# Sodium-doped crystals that contain silicon compared by distance to the site's neighbours, substitution energy and change in volume per atom

For 6 sodium-doped crystals that contain silicon, the distance to the site's neighbours, substitution energy and change in volume per atom listed here come from calculations with PBEsol, carried out in the unnamed plane-wave code.

| crystal | crystal structure | defect | mean distance to neighbours (Å) | substitution energy (eV) | change in volume (%) |
|---|---|---|---|---|---|
| SiO2 | P4_2/mnm | Na-doped, cell of 48 atoms | 2.032 | 10.93 | 3.0 |
| SiC | P6_3mc | Na-doped, cell of 32 atoms | 2.229 | 6.75 | 2.7 |
| WSi2 | I4/mmm | Na-doped, cell of 48 atoms | 2.658 | 4.18 | 0.9 |
| SrSiO3 | cubic perovskite | Na-doped, cell of 40 atoms | 2.573 | 4.14 | -1.0 |
| MgSiN2 | Pna2_1 | Na-doped, cell of 32 atoms | 2.284 | 3.46 | 1.6 |
| Hf2Ti5NbSi8 | Pmm2 | Na-doped, cell of 32 atoms | 2.920 | 2.40 | 0.5 |

- In most cases, the crystals with the higher substitution energy turn out to be the ones with the smaller distance to the site's neighbours.
- Not every crystal follows suit. Although Na-doped WSi2 exceeds Na-doped MgSiN2 in substitution energy, with 4.18 eV against 3.46 eV, its distance to the site's neighbours of 2.658 Å is larger than that of Na-doped MgSiN2, which is 2.284 Å.
- The substitution energy spans a range from 2.40 eV for Na-doped Hf2Ti5NbSi8 up to 10.93 eV for Na-doped SiO2.